## Calculated surface energy and mean nearest-neighbour distance of films that contain rhodium

Each row of the table is one of 13 films that contain rhodium. The columns give the surface energy and mean nearest-neighbour distance from SevenNet-l3i5 calculations. SevenNet was used for all of them.

```
crystal	crystal structure	film	surface energy (J/m²)	mean nearest-neighbour distance (Å)
RhPb2(101)	I4/mcm	11.2 Å	0.5	2.8009
Rh2Sn(010)	Pnma	6.3 Å	1.4	2.6637
AlRh3(0001)	P6_3/mmc	8.6 Å	1.7	2.6486
RhRu3(010)	Pmmn	8.6 Å	2.3	2.6075
PtRh(10-10)	R-3m	4.7 Å	1.5	2.5967
Al2CoRh(110)	P4/mmm	4.2 Å	1.8	2.4375
V2CoRhGe2(100)	Pmn2_1	3.7 Å	1.6	2.4298
CoRh(11-20)	WC type	7.9 Å	2.0	2.4008
NiRhAs(100)	P4/nmm	5.3 Å	1.2	2.3807
Co4Ni2Rh(11-20)	R3m	5.1 Å	2.3	2.3523
RhPSe(110)	P2_13	8.2 Å	1.2	2.2779
Na2LiRh3O6(010)	C2/m	14.1 Å	1.3	2.1044
RhO2(100)	rutile	4.5 Å	1.3	1.9320
```

The surface energy and the mean nearest-neighbour distance show no clear relation in this table. RhPb2(101) has the largest mean nearest-neighbour distance here, 2.8009 Å. RhO2(100) has the smallest, 1.9320 Å.